This table holds surface energy and mean nearest-neighbour distance of 9 films that contain indium. Each value is a CHGNet 0.3.0 result from the chgnet package.

| crystal | crystal structure | film | surface energy (J/m²) | mean nearest-neighbour distance (Å) |
|---|---|---|---|---|
| AlIn3N4(11-20) | P3m1 | 5.1 Å | 0.8 | 2.03 |
| In2O3(100) | C2/m | 11.6 Å | 0.6 | 2.11 |
| AlInP2(11-20) | R3m | 6.0 Å | 0.4 | 2.39 |
| LuInAu2(110) | Heusler | 7.4 Å | 0.4 | 2.92 |
| ScInN2(110) | P4/mmm | 6.8 Å | 0.3 | 2.22 |
| In3AsP2(100) | Imm2 | 6.3 Å | 0.2 | 2.54 |
| GaIn4As5(100) | Imm2 | 4.3 Å | 0.2 | 2.53 |
| AlIn2P3(10-10) | P-3m1 | 13.0 Å | 0.1 | 2.47 |
| K2InTl(110) | F-43m | 11.6 Å | -0.1 | 3.21 |

Of all entries, AlIn3N4(11-20) shows the highest surface energy (0.8 J/m²) and K2InTl(110) the lowest (-0.1 J/m²). The table shows a tendency: a higher surface energy goes mostly with a smaller mean nearest-neighbour distance. Against the trend, LuInAu2(110) has a higher surface energy than AlIn2P3(10-10), 0.4 J/m² against 0.1 J/m², and a mean nearest-neighbour distance that is larger, 2.92 Å against 2.47 Å.